### Calculated values of change in volume per atom and distance to the site's neighbours across point defects in crystals that contain antimony

For 10 point defects in crystals that contain antimony, the change in volume per atom and distance to the site's neighbours were calculated with CHGNet 0.3.0+D3(BJ) using the chgnet package, and the results are collected in the table below.

```
crystal       crystal structure                                          defect  change in volume (%)  mean distance to neighbours (Å)
Mg6SbPN2                 P4/mmm                                           10% O                 0.060                             2.14
TiCoSb             half-Heusler                      Te-doped, cell of 24 atoms                −0.289                             2.45
Al5GaSb2P4                   Cm                      Ge-doped, cell of 24 atoms                 1.666                             2.47
AgSbO3                    Fd-3m                      Au-doped, cell of 40 atoms                −0.137                             2.58
Al3GaSb4                    R3m                                        16.7% Zn                −0.719                             2.62
BiSb5Te6                   P3m1                                        6.67% Ge                −0.850                             2.68
SbSBr                      Pnma                      As-doped, cell of 24 atoms                 1.070                             2.71
Bi2Sb2Te3Se3                R3m                      Zr-doped, cell of 30 atoms                −0.673                             2.72
Ga2SbAs                   P-4m2                      Te-doped, cell of 32 atoms                 1.997                             2.73
Sb2TeSe2                    R3m  25% Bi, +2% biaxial strain in the (0001) plane                −0.665                             2.98
```

At 2.98 Å, the distance to the site's neighbours of Sb2TeSe2 with 25% Bi is the largest in the set. At the other end, Mg6SbPN2 with 10% O has a distance to the site's neighbours of 2.14 Å. Sorting by distance to the site's neighbours does not bring the change in volume per atom into any recognisable order. Averaged over the 3 crystals that contain tellurium, the distance to the site's neighbours is 2.79 Å. The remaining crystals average 2.53 Å. A near-identical distance to the site's neighbours, 2.68 Å for BiSb5Te6 with 6.67% Ge and 2.71 Å for As-doped SbSBr, does not bring a similar change in volume per atom. The values are −0.850 % and 1.070 %.